Table of surface energy, work function and band gap for films with (010) faces that contain oxygen

The surface energy, work function and band gap below were calculated for 10 films with (010) faces that contain oxygen with PBEsol, using the unnamed plane-wave code.

\begin{tabular}{lrrrrr}
\hline
crystal & crystal structure & film & surface energy (J/m²) & work function (eV) & band gap (eV) \\
\hline
LiNb2O5(010) & Pmmn & 6.1 Å & 1.02 & 3.10 & 0.0 \\
Ba3IrO6(010) & C2/m & 12.0 Å & 0.71 & 3.62 & 0.0 \\
ScWO4(010) & Cmmm & 3.5 Å & 0.94 & 3.74 & 0.0 \\
YWO4(010) & Cmmm & 10.3 Å & 0.64 & 3.75 & 0.0 \\
TiTa2NbO8(010) & Imm2 & 6.9 Å & 0.88 & 3.88 & 0.0 \\
TiNbO4(010) & Cmmm & 10.1 Å & 0.63 & 4.21 & 0.0 \\
CrCo2Pd3O6(010) & C2/m & 4.3 Å & 1.57 & 4.54 & 0.0 \\
NbWO4(010) & Cmmm & 3.5 Å & 1.41 & 5.11 & 0.0 \\
TiIr2WO8(010) & Immm & 9.7 Å & 1.56 & 5.51 & 0.0 \\
CrIn2TeO8(010) & Cmmm & 10.3 Å & 0.57 & 6.10 & 0.0 \\
\hline
\end{tabular}

The highest surface energy belongs to CrCo2Pd3O6(010) at 1.57 J/m², the lowest surface energy to CrIn2TeO8(010) at 0.57 J/m². No clear trend connects work function with surface energy in this table.